### Calculated elastic constant C13 and Debye temperature of crystals of space group R-3m

Here are the elastic constant C13 and Debye temperature I calculated for 9 crystals of space group R-3m, using SevenNet-0 as implemented in SevenNet 0.13.0. The column with the mean atomic mass needs no calculation, as it is fixed by the formula.

<table>
<tr><th>crystal</th><th>C13 (GPa)</th><th>elastic Debye temperature (K)</th><th>mean atomic mass (u)</th></tr>
<tr><td>CsMgBr3</td><td>8.4</td><td>141.25</td><td>79.39</td></tr>
<tr><td>K2Al2SO3</td><td>27.1</td><td>413.79</td><td>26.53</td></tr>
<tr><td>Mg6ZnS7</td><td>42.5</td><td>427.37</td><td>31.12</td></tr>
<tr><td>HfZn3Ga3</td><td>48.3</td><td>248.55</td><td>83.40</td></tr>
<tr><td>Al4NiAg3</td><td>98.5</td><td>275.53</td><td>61.28</td></tr>
<tr><td>Y3GaN4</td><td>102.4</td><td>380.69</td><td>49.06</td></tr>
<tr><td>Nb2Co3Mo</td><td>170.8</td><td>355.67</td><td>76.43</td></tr>
<tr><td>CrMoC2</td><td>227.8</td><td>366.92</td><td>42.99</td></tr>
<tr><td>Zr3Nb2N5</td><td>247.1</td><td>495.75</td><td>52.95</td></tr>
</table>

The mean atomic mass tends to move opposite to the Debye temperature, in the sense that crystals whose Debye temperature is higher mostly have a lower mean atomic mass. An example that does not follow the pattern is Zr3Nb2N5, whose Debye temperature of 495.75 K exceeds the 413.79 K of K2Al2SO3, while the mean atomic mass of Zr3Nb2N5 (52.95 u) is higher than that of K2Al2SO3 (26.53 u). No crystal in the table has a Debye temperature above that of Zr3Nb2N5, which is 495.75 K, or below that of CsMgBr3, which is 141.25 K.